## Calculated ionisation energy and band gap for films with (111) faces

The values in the following table are the ionisation energy and band gap of 8 films with (111) faces. I obtained them from r2SCAN calculations carried out in GPAW. Before these calculations I relaxed the crystal structures with a different method, PBEsol.

| crystal | crystal structure | film | ionisation energy (eV) | band gap (eV) |
|---|---|---|---|---|
| Cs2HfCl6(111) | Fm-3m | 11.9 Å | 7.18 | 4.75 |
| Si4F(111) | – | 13 Å, H-capped, F at the surface | 6.74 | 1.02 |
| PbF2(111) | fluorite | 6.8 Å | 6.69 | 4.85 |
| Si(111) | diamond | 12.6 Å, H-capped | 4.91 | 1.18 |
| Si4H(111) | – | 13 Å, H-capped, H at the surface | 4.91 | 1.18 |
| Ge(111) | diamond | 19.7 Å, H-capped | 4.50 | 0.55 |
| LaB6(111) | Pm-3m | 4.8 Å | 4.13 | 0.34 |
| Mg2Sn(111) | antifluorite | 15.6 Å | 3.41 | 0.52 |

I find the highest ionisation energy for Cs2HfCl6(111) and the lowest for Mg2Sn(111), at 7.18 eV and 3.41 eV respectively. A larger band gap mostly goes with a higher ionisation energy in this table. Si(111) has a larger band gap than Si4F(111) (1.18 eV against 1.02 eV), yet its ionisation energy is lower: 4.91 eV against 6.74 eV.